**Table of volume per atom, band gap and density for crystals of three elements**

For 7 crystals of three elements, we calculated the volume per atom, band gap and density with vdW-DF-cx, using SIESTA 5.4.2, and gathered the results in the table.

| crystal | structure | volume per atom (Å³) | band gap (eV) | density (g/cm³) |
|---|---|---|---|---|
| MgZn3O4 | Pm-3m | 9.8 | 1.22 | 6.0 |
| Ti2NbN3 | Immm | 9.9 | 0.00 | 6.5 |
| Li5NbO5 | C2/m | 9.9 | 3.02 | 3.2 |
| PdRuO2 | R-3m | 11.3 | 0.00 | 8.8 |
| Na2NiO2 | Cmc2_1 | 12.0 | 0.68 | 3.8 |
| W4Te5S3 | Pm | 23.8 | 0.00 | 8.5 |
| In4AsP3 | P-43m | 26.9 | 0.27 | 4.8 |

The 4 crystals that contain oxygen have a mean band gap of 1.23 eV, compared with 0.09 eV for the rest. The band gap generally moves against the density. Crystals with a higher density mostly show a smaller band gap, even if not all of them do. The trend does not hold for MgZn3O4 and Na2NiO2. With 6.0 g/cm³ against 3.8 g/cm³, MgZn3O4 is the one whose density is higher, but its band gap is larger (1.22 eV against 0.68 eV).